Below you'll find mean nearest-neighbour distance and minimum direct gap of 9 sheets that contain bismuth, as calculated with r2SCAN+D3(BJ) in the unnamed code.

```
crystal            form  mean nearest-neighbour distance (Å)  minimum direct gap (eV)
Bi5SbTe9       2 layers                                3.070                    0.842
BiSbTe3    single layer                                3.052                    1.223
Bi4Sb2Te9      2 layers                                3.052                    0.781
BiSb5Te9       2 layers                                3.025                    0.672
InBiTe3    single layer                                2.998                    1.244
ScBiTe3    single layer                                2.961                    1.597
ScBiTeSe2  single layer                                2.835                    1.060
GeBiTe3    single layer                                2.667                    1.726
SiBiTe3        3 layers                                2.606                    1.317
```

For BiSb5Te9 the minimum direct gap is 0.672 eV, the smallest in the set, whereas GeBiTe3 reaches 1.726 eV, the largest. Crystals with a larger minimum direct gap mostly have a smaller mean nearest-neighbour distance, though not in every case. Compare Bi5SbTe9 with BiSb5Te9: Bi5SbTe9 has the larger minimum direct gap, 0.842 eV against 0.672 eV, while its mean nearest-neighbour distance of 3.070 Å is larger than the 3.025 Å of BiSb5Te9.